## Calculated density of states near the Fermi level, volume per atom and formation energy of crystals of space group P4/mmm that contain silver

The table below lists the density of states near the Fermi level, volume per atom and formation energy of 12 crystals of space group P4/mmm that contain silver, calculated with r2SCAN in the unnamed plane-wave code.

| crystal | DOS within 0.2 eV of the Fermi level (states/eV per atom) | volume per atom (Å³) | formation energy (eV/atom) |
|---|---|---|---|
| SrAgO2 | 0.152 | 14.810 | −1.67 |
| NaSc2AgTe4 | 0.234 | 26.660 | −1.00 |
| InAg2Au | 0.273 | 18.402 | −0.11 |
| InAg6Sn | 0.295 | 18.617 | 0.01 |
| Al3Ni2Ag | 0.306 | 13.189 | −0.46 |
| InAg2Sn | 0.317 | 21.064 | 0.09 |
| Al5Ag | 0.342 | 16.150 | 0.00 |
| In4AgAu | 0.358 | 23.823 | −0.18 |
| ZrAg5 | 0.476 | 18.070 | 0.00 |
| La2MgInAg4 | 0.683 | 23.524 | −0.32 |
| Co2AgW | 1.174 | 12.982 | 0.65 |
| AgPt5 | 1.335 | 15.578 | 0.00 |

No clear relation between volume per atom and density of states near the Fermi level is apparent in this table. Although Al3Ni2Ag and Co2AgW are close in volume per atom, at 13.189 Å³ and 12.982 Å³, their density of states near the Fermi level differs markedly, being 0.306 states/eV per atom and 1.174 states/eV per atom respectively. Crystals that contain indium, 5 in number, show a mean volume per atom of 21.086 Å³, while the others show 16.777 Å³. With a volume per atom of 26.660 Å³, NaSc2AgTe4 stands at the top of the set. Co2AgW stands at the bottom, with 12.982 Å³.